Crystals that contain chromium, calculated net spin moments per atom

Set: 6 crystals that contain chromium. Quantities: net spin moments per atom. Source: rSCAN calculations in VASP 6.6.1. Structures come from an earlier relaxation with LDA. Mean atomic mass comes from the formula, not from the calculations.

| crystal | net moment per atom (μB) | mean atomic mass (u) |
|---|---|---|
| MnCrGa2 (Heusler) | 1.16 | 62 |
| Cr3Ag3Te3Se2S (Cm) | 0.75 | 88 |
| ScMn2CrN (P4/mmm) | 0.79 | 44 |
| Mn2CrAlN (P4/mmm) | 0.72 | 41 |
| CrAgTeS (R3m) | 0.76 | 80 |
| CrAgTeSe (R3m) | 0.75 | 92 |

The mean atomic mass and the net spin moment per atom show no clear relation in this table. The net spin moment per atom spans from 0.72 μB for Mn2CrAlN to 1.16 μB for MnCrGa2.